# Elastic constant C33, shear modulus and longitudinal speed of sound of crystals that contain carbon

Below are the elastic constant C33, shear modulus and longitudinal speed of sound of 7 crystals that contain carbon. The calculations used SevenNet-l3i5+D3(BJ) as implemented in SevenNet.

| crystal | C33 (GPa) | shear modulus (GPa) | longitudinal speed of sound (km/s) |
|---|---|---|---|
| Sr2SiCO6 (R32) | 56.7 | 21.52 | 5.115 |
| HfSiC2 (P3m1) | 218.3 | 41.31 | 5.554 |
| Mg2SiCO6 (R32) | 126.0 | 48.48 | 6.690 |
| Ti2Si3C5 (R3m) | 281.5 | 48.68 | 8.003 |
| Si4SnC5 (R3m) | 432.9 | 113.13 | 9.312 |
| SiC (P6_3mc) | 457.5 | 124.99 | 10.882 |
| SiC (wurtzite) | 469.3 | 122.67 | 10.933 |

There is a tendency for the shear modulus to be higher when the longitudinal speed of sound is higher. SiC (wurtzite) and SiC (P6_3mc) run counter to this tendency. The longitudinal speed of sound of SiC (wurtzite) (10.933 km/s) exceeds that of SiC (P6_3mc) (10.882 km/s), whereas the shear modulus of SiC (wurtzite) (122.67 GPa) is lower than that of SiC (P6_3mc) (124.99 GPa).